This table contains band gaps of 15 crystals that contain iodine, computed at the HSE06@PBE level with GPAW. Before these calculations, the structures were relaxed with PBEsol. The mean atomic mass was obtained from the formula, not from the calculations.

| crystal | structure | band gap (eV) | mean atomic mass (u) |
|---|---|---|---|
| BaIBr | half-Heusler | 5.12 | 115 |
| Li2HIO | Pnma | 5.43 | 32 |
| Ca6AsP2I3 | C2/m | 2.36 | 63 |
| Cs2Pb2I3Br3 | Pmm2 | 1.90 | 130 |
| K2IBr | P4/mmm | 5.10 | 71 |
| CsRbSnI3Br3 | C2 | 1.38 | 106 |
| Cs3KI4 | Pm-3m | 4.77 | 118 |
| SrZnAsI | Pmm2 | 1.58 | 89 |
| NaI | rock salt | 4.65 | 75 |
| Li5AgI6 | P31m | 4.63 | 75 |
| Li2AgI3 | Cmc2_1 | 4.19 | 84 |
| CsRbZrI3Br3 | C2 | 3.09 | 103 |
| NaInI2O6 | Pc | 1.75 | 49 |
| K6ICl5 | Cmmm | 5.65 | 45 |
| Cs3RbI3Cl | R-3m | 4.71 | 113 |

No clear relation between the band gap and the mean atomic mass is seen in this table.